### Summary of net spin moment per atom and work function in films that contain antimony

For 9 films that contain antimony, we calculated the net spin moment per atom and work function with PBEsol, using GPAW, and collect the results here.

```
crystal,crystal structure,film,net moment per atom (μB),work function (eV)
CaMn2Sb2(11-20),P-3m1,6.3 Å,1.20,3.863
CrSb2(101),I4/mcm,8.5 Å,0.74,4.378
MnSb(11-20),NiAs type,6.0 Å,1.65,4.395
Co2Sb(100),P4/nmm,3.7 Å,0.89,4.449
Cr2SbTe(11-20),P-6m2,8.0 Å,1.60,4.466
Fe2Sb3As(010),–,"13 Å, As at the surface",0.20,4.628
MnSiSb2(11-20),P3m1,8.1 Å,0.74,4.653
FeSb2(010),Pnnm,9.7 Å,0.43,4.680
Fe2Sb3P(010),–,"13 Å, P at the surface",0.19,4.693
```

Crystals with a larger work function tend to have a smaller net spin moment per atom. Compare Cr2SbTe(11-20) and CrSb2(101): Cr2SbTe(11-20) has the larger work function, 4.466 eV against 4.378 eV, yet its net spin moment per atom of 1.60 μB is larger than the 0.74 μB found for CrSb2(101). Here too the tendency fails, for MnSb(11-20) and CaMn2Sb2(11-20). MnSb(11-20) has the larger work function (4.395 eV against 3.863 eV), and still its net spin moment per atom is larger (1.65 μB against 1.20 μB for CaMn2Sb2(11-20)). Taken as a group, the 3 crystals that contain iron have a mean net spin moment per atom of 0.27 μB, while the others have one of 1.14 μB.